Below are maximum shift of a host atom and outward shift of the neighbours of 7 point defects in crystals that contain antimony, calculated with PBEsol using VASP 6.6.1.

```
crystal	crystal structure	defect	max. shift of a host atom (Å)	mean outward shift of neighbours (Å)
ScPtSb	half-Heusler	Sc-on-Sb antisite, cell of 24 atoms	0.06	-0.1
Al4Sb2AsP	R3m	Sb-on-Al antisite (next to 1 As and 3 P), cell of 32 atoms	0.28	0.2
Al6SbAs2P3	C2	P vacancy (site 2 of 2), cell of 35 atoms	0.48	-0.2
InAg5SnSb	Pmm2	Sb-on-In antisite, cell of 32 atoms	0.10	0.0
GaIn2SbAs2	P3m1	As-on-Sb antisite, cell of 24 atoms	0.16	-0.1
Al2In3SbAs4	R3m	As vacancy (site 2 of 4), cell of 29 atoms	0.64	-0.4
AlGa5Sb6	C222	Ga vacancy (site 2 of 3), cell of 23 atoms	0.35	-0.3
```

On the whole, outward shift of the neighbours runs against maximum shift of a host atom: where the maximum shift of a host atom is larger, the outward shift of the neighbours tends to be smaller. The Sb-on-Al antisite in Al4Sb2AsP and the Sc-on-Sb antisite in ScPtSb go against this: the Sb-on-Al antisite in Al4Sb2AsP has the larger maximum shift of a host atom of the two (0.28 Å against 0.06 Å), yet its outward shift of the neighbours is larger, 0.2 Å against −0.1 Å.

The largest maximum shift of a host atom in the table belongs to the As vacancy in Al2In3SbAs4, at 0.64 Å, and the smallest to the Sc-on-Sb antisite in ScPtSb, at 0.06 Å. A mean maximum shift of a host atom of 0.44 Å holds for the 4 crystals that contain aluminium, against 0.11 Å for the rest.